### Table of density and band gap for crystals that contain sulfur

The table below lists the density and band gap of 9 crystals that contain sulfur, as I calculated them with PBE in the unnamed code. The column with the mean atomic mass is taken from the formula, not from the calculations.

```
crystal,structure,density (g/cm³),mean atomic mass (u),band gap (eV)
SiBiS,P6_3/mmc,6.95,90,0.00
TaCoS3,cubic perovskite,5.11,67,0.00
In2S,P6/mmm,5.51,87,0.00
Be3Cd2S,P4/mmm,4.34,47,0.00
Al3S4I,Pmm2,2.22,42,0.64
BeTeS4,P-1,2.98,44,1.03
BeCd2S3,Imm2,4.24,55,1.68
ZnS3,P-42_1m,2.43,40,1.70
Na3SF,Pm-3m,2.26,24,2.35
```

The mean atomic mass and the band gap tend to move in opposite directions, with some exceptions. One deviation concerns BeCd2S3 and Al3S4I: with 55 u against 42 u, BeCd2S3 has the higher mean atomic mass, yet its band gap, 1.68 eV, is larger than the 0.64 eV of Al3S4I.